The effective hole mass, band gap and effective electron mass below were calculated for 12 crystals that contain phosphorus with LDA, using Quantum ESPRESSO 7.5. Structural relaxation used a different method, PBEsol.

| crystal | hole mass (mₑ) | band gap (eV) | electron mass (mₑ) |
|---|---|---|---|
| SiP2O7 (P6_3/m) | 1.85 | 6.00 | 0.536 |
| Li9PN2 (R-3m) | 1.09 | 0.97 | 0.360 |
| Li3P (P6/mmm) | 0.66 | 0.86 | 0.382 |
| Ca6As3P (R-3m) | 0.62 | 0.85 | 0.571 |
| Al4AsP3 (P-43m) | 0.30 | 1.15 | 0.294 |
| BP (zinc blende) | 0.28 | 1.17 | 0.310 |
| B6SbAsP4 (C222) | 0.27 | 0.74 | 0.349 |
| B3AsP2 (I-4m2) | 0.26 | 1.01 | 0.328 |
| B3SbP2 (I-4m2) | 0.26 | 0.44 | 0.335 |
| Al4As3P (P-43m) | 0.25 | 1.23 | 0.299 |
| ZnInPS (R3m) | 0.18 | 0.58 | 0.094 |
| GaInP2 (P-4m2) | 0.14 | 0.77 | 0.069 |

Effective hole mass ranges from 0.14 mₑ for GaInP2 to 1.85 mₑ for SiP2O7. As effective electron mass rises, effective hole mass mostly rises too. Compare B3SbP2 with Al4AsP3. With 0.335 mₑ, B3SbP2 has the larger effective electron mass (against 0.294 mₑ), yet its effective hole mass of 0.26 mₑ is smaller than the 0.30 mₑ of Al4AsP3.